We calculated the minimum direct gaps of 6 crystals that contain tin with r2SCAN in VASP 6.6.1. The results are collected in the table below. The crystal structures were relaxed beforehand with a different method, PBE. The mean atomic mass in the table is not a result of the calculations. It follows directly from the chemical formula. Some of these crystals exist only on paper. Calculations like these do not show which of them can be made.

| crystal | structure | minimum direct gap (eV) | mean atomic mass (u) |
|---|---|---|---|
| Ca2Sn | Pnma | 0.1 | 66 |
| Zn2HgSn3P6 | P-4m2 | 0.3 | 73 |
| SnPb4Se5 | R-3m | 0.5 | 134 |
| BaCu2SnSe4 | Ama2 | 0.7 | 87 |
| Rb2SnI3Br3 | Fmm2 | 0.8 | 101 |
| Ti2Ge3SnO9 | P4/mmm | 2.4 | 38 |

The largest minimum direct gap in the table belongs to Ti2Ge3SnO9 (2.4 eV), and the smallest to Ca2Sn (0.1 eV). Knowing the minimum direct gap of a crystal in this table does not tell us much about its mean atomic mass.